## Crystals of space group Pmmm that contain phosphorus: volume per atom, lattice parameter c and density

This entry gives volume per atom, lattice parameter c and density for 11 crystals of space group Pmmm that contain phosphorus. The values come from PET-OMat-S calculations in UPET.

| crystal | volume per atom (Å³) | c (Å) | density (g/cm³) |
|---|---|---|---|
| Tl2Pt10AsP | 16.8 | 8.0634 | 17.38 |
| In2Pt10AsP | 16.5 | 8.0384 | 16.45 |
| Ta3NbP4 | 16.3 | 7.1494 | 9.66 |
| LiLaPbP2 | 22.2 | 6.5074 | 6.20 |
| Sr2Tl2PN | 29.3 | 7.4492 | 5.95 |
| LiLaCdP2 | 20.2 | 6.0011 | 5.26 |
| LiLaSnP2 | 21.3 | 6.3662 | 5.09 |
| LiLaGeP2 | 19.4 | 5.8674 | 4.79 |
| Li5MoAsPN | 13.0 | 5.4907 | 3.56 |
| Sc2PBr2Cl | 24.9 | 5.3593 | 3.52 |
| CaLiAlP2 | 23.9 | 6.2693 | 1.89 |

Density and lattice parameter c tend to rise together. Where the density is higher, the lattice parameter c is mostly larger. Compare LiLaGeP2 with CaLiAlP2. LiLaGeP2 has the higher density (4.79 g/cm³ against 1.89 g/cm³), but its lattice parameter c is smaller (5.8674 Å against 6.2693 Å). Mean lattice parameter c: 6.0837 Å for the 6 crystals that contain lithium, 7.2119 Å for the rest. The series LiLaGeP2 5.8674 Å, LiLaSnP2 6.3662 Å, LiLaPbP2 6.5074 Å replaces one element by the next one down its group. The lattice parameter c increases every time. Lattice parameter c ranges from 5.3593 Å for Sc2PBr2Cl to 8.0634 Å for Tl2Pt10AsP.